Band gap, density and mean nearest-neighbour distance, calculated for crystals of space group R3m that contain tellurium

Using HSE06 in the unnamed plane-wave code, the band gap, density and mean nearest-neighbour distance were calculated for 9 crystals of space group R3m that contain tellurium, and the results are tabulated below. The mean atomic mass is fixed by the formula and does not depend on the calculations.

| crystal | band gap (eV) | density (g/cm³) | mean nearest-neighbour distance (Å) | mean atomic mass (u) |
|---|---|---|---|---|
| ZnInPTe | 1.24 | 5.16 | 2.48 | 84.69 |
| Zn5Te2Se3 | 1.47 | 5.34 | 2.50 | 81.90 |
| Mg2Zn3TeSe4 | 1.53 | 4.45 | 2.51 | 68.82 |
| Cd5Te2Se3 | 0.99 | 5.57 | 2.69 | 105.42 |
| Hg5Te2Se3 | 0.00 | 7.81 | 2.70 | 149.51 |
| GaCdSbTe | 0.57 | 5.61 | 2.71 | 107.87 |
| GaCdBiTe | 0.00 | 6.40 | 2.74 | 129.68 |
| MgCd4Te4Se | 1.39 | 5.24 | 2.77 | 106.33 |
| Cd4HgTe4Se | 0.77 | 6.05 | 2.78 | 123.96 |

Where the mean nearest-neighbour distance is larger, the mean atomic mass is mostly higher too. For MgCd4Te4Se and Hg5Te2Se3 the order is different: MgCd4Te4Se has the larger mean nearest-neighbour distance (2.77 Å versus 2.70 Å), while its mean atomic mass (106.33 u) is lower than that of Hg5Te2Se3 (149.51 u). Another exception is Mg2Zn3TeSe4. Although it has a larger mean nearest-neighbour distance than ZnInPTe (2.51 Å compared with 2.48 Å), its mean atomic mass of 68.82 u is lower than the 84.69 u found for ZnInPTe. The mean nearest-neighbour distance of Cd4HgTe4Se is the largest in the table, at 2.78 Å, and that of ZnInPTe the smallest, at 2.48 Å. Cd5Te2Se3 and Hg5Te2Se3 have nearly the same mean nearest-neighbour distance (2.69 Å and 2.70 Å) but clearly different mean atomic mass: 105.42 u against 149.51 u.